### Calculated maximum gap near the Fermi level, outward shift of the neighbours, maximum atomic spin moment and maximum shift of a host atom of nitrogen vacancies

The following table summarises maximum gap near the Fermi level, outward shift of the neighbours, maximum atomic spin moment and maximum shift of a host atom for 10 nitrogen vacancies. The values were computed in VASP 6.6.1 at the PBEsol level.

| crystal | crystal structure | defect | max. gap near the Fermi level (eV) | mean outward shift of neighbours (Å) | max. spin moment of an atom (μB) | max. shift of a host atom (Å) |
|---|---|---|---|---|---|---|
| Zr3Si3N8 | R3 | N vacancy (next to 1 Si), cell of 27 atoms | 1.39 | -0.093 | 0.217 | 0.534 |
| ZrSi3GeSnN8 | R3m | N vacancy (next to 1 Ge, 2 Si and 1 Zr), cell of 27 atoms | 1.02 | 0.000 | 0.216 | 0.366 |
| Si5GeN8 | I-4 | N vacancy (next to 1 Ge and 2 Si), cell of 27 atoms | 1.25 | -0.092 | 0.160 | 0.339 |
| AlGaB2N4 | Amm2 | N vacancy (next to 2 Al and 2 B), cell of 31 atoms | 1.73 | 0.028 | 0.138 | 0.246 |
| Sr2BBrN2 | R-3m | N vacancy, cell of 23 atoms | 2.71 | -0.162 | 0.072 | 0.180 |
| AlBN2 | P3m1 | N vacancy (next to 1 B), −1% biaxial strain in the (0001) plane, cell of 35 atoms | 2.60 | 0.165 | 0.239 | 0.165 |
| ScAl5N6 | Cm | N vacancy (site 1 of 6), cell of 35 atoms | 1.77 | -0.031 | 0.223 | 0.153 |
| MgZnSi2N4 | P2_1 | N vacancy (site 4 of 4), cell of 31 atoms | 1.83 | 0.007 | 0.137 | 0.141 |
| AlN | wurtzite | N vacancy, cell of 47 atoms | 2.92 | -0.019 | 0.086 | 0.083 |
| Si3N4 | I-43d | N vacancy, cell of 27 atoms | 1.84 | -0.063 | 0.092 | 0.078 |

Values of the maximum shift of a host atom range from 0.078 Å for the N vacancy in Si3N4 to 0.534 Å for the N vacancy in Zr3Si3N8. A larger maximum gap near the Fermi level mostly goes with a smaller maximum shift of a host atom. One departure from this is found for the N vacancy in Sr2BBrN2 compared with the N vacancy in MgZnSi2N4. The maximum gap near the Fermi level is larger for the N vacancy in Sr2BBrN2 (2.71 eV against 1.83 eV), but the maximum shift of a host atom is larger (0.180 Å against 0.141 Å). Among the 5 crystals that contain silicon, the maximum shift of a host atom averages 0.292 Å, against 0.165 Å among the others.